### Computed volume per atom and density for crystals that contain boron

This table collects PBE results for the volume per atom and density of 8 crystals that contain boron. I performed the calculations with VASP. The column of mean atomic masses reflects only the composition given by each formula, not the calculations.

```
crystal	structure	mean atomic mass (u)	volume per atom (Å³)	density (g/cm³)
B3O7	P-6m2	14.4	11.05	2.2
AlSiB	P-6m2	22.0	13.53	2.7
B3As	Cu3Au type	26.8	9.69	4.6
SiGeB	P6/mmm	37.2	13.52	4.6
AlB2As3	I4/mmm	45.6	15.15	5.0
GaB2As3	Cmc2_1	52.7	16.66	5.3
InB3As4	P-43m	55.9	17.51	5.3
TmAuB3	Cmcm	79.7	17.41	7.6
```

Crystals with a higher density tend to have a higher mean atomic mass as well. Throughout, density is taken as the mean atomic mass (in u) divided by the volume per atom (in Å³), times 1.6605, which gives g/cm³. The density ranges from 2.2 g/cm³ for B3O7 to 7.6 g/cm³ for TmAuB3.